Maximum atomic spin moments in crystals that contain arsenic

The table holds calculated maximum atomic spin moments. It covers 14 crystals that contain arsenic. The calculations used PBE in Quantum ESPRESSO. The geometries come from an earlier relaxation with PBEsol. The mean atomic mass is taken directly from the formula.

| crystal | max. spin moment of an atom (μB) | mean atomic mass (u) |
|---|---|---|
| NaMnAs (P4/nmm) | 3.3 | 50.95 |
| MnCrNi2As2 (Pm) | 2.9 | 62.36 |
| MnNiAs (Pmm2) | 2.8 | 62.85 |
| Fe4SbAs (P4mm) | 2.5 | 70.01 |
| Fe8PbSbAs2 (I4mm) | 2.5 | 77.13 |
| CrAs (NiAs type) | 2.2 | 63.46 |
| CrRuAs2 (Pmc2_1) | 2.0 | 75.73 |
| MnCrAs2 (Pmc2_1) | 1.9 | 64.19 |
| Cr2AlAs (P2_1) | 1.2 | 51.47 |
| CoAuAs (P-62m) | 1.0 | 110.27 |
| BaMoAsPO8 (Cm) | 1.0 | 38.93 |
| BaMoAs2O8 (C2/m) | 1.0 | 42.59 |
| VNiAs2 (Pmn2_1) | 0.7 | 64.87 |
| CuAs2O4 (P4_2/mbc) | 0.6 | 39.63 |

There is no clear link between the mean atomic mass and the maximum atomic spin moment in these data. A close mean atomic mass does not imply a close maximum atomic spin moment. For MnCrAs2 the values are 64.19 u and 1.9 μB. For VNiAs2 they are 64.87 u and 0.7 μB.